I calculated the substitution energy and distance to the site's neighbours of 14 sulfur-doped crystals with rev-vdW-DF2, using VASP 6.6.1, and put the results in the table below.

```
crystal	crystal structure	defect	substitution energy (eV)	mean distance to neighbours (Å)
TiWTe2Se2	P-6m2	S-doped, cell of 24 atoms	-1.2	2.42
WMo3Te4Se4	P3m1	S-doped, cell of 48 atoms	-1.2	2.42
MoTe2	P6_3/mmc	S-doped, cell of 24 atoms	-1.0	2.43
HfTaSe4	P-3m1	S-doped, cell of 24 atoms	-0.6	2.52
NbMoSe4	P-6m2	S-doped, cell of 24 atoms	-0.6	2.45
NbSe2	P6_3/mmc	S-doped, cell of 24 atoms	-0.6	2.46
ZrHf3Se8	P2/m	S-doped, cell of 24 atoms	-0.6	2.54
MoSe2	R3m	S-doped, cell of 36 atoms	-0.5	2.41
AlSe	P-6m2	S-doped, cell of 32 atoms	-0.5	2.35
WMo3Te6Se2	P3m1	S-doped, cell of 36 atoms	-0.4	2.44
Mo4Te5Se3	Pm	S-doped, cell of 24 atoms	-0.4	2.44
TiPtTe2Se2	Pm	S-doped, cell of 24 atoms	-0.4	2.43
ZrCl3	P6_3/mcm	S-doped, cell of 24 atoms	0.3	2.44
AlBN2	Cm	S-doped, cell of 32 atoms	4.7	1.87
```

- Of all the entries, S-doped ZrHf3Se8 comes out with the largest distance to the site's neighbours (2.54 Å), while the smallest distance to the site's neighbours belongs to S-doped AlBN2 (1.87 Å).
- I can't see any clear relation between the distance to the site's neighbours and the substitution energy in this table.
- The 11 crystals that contain selenium have a mean distance to the site's neighbours of 2.44 Å, the others one of 2.25 Å.

All defects here are neutral, with energies given for atoms exchanged with the pure elements.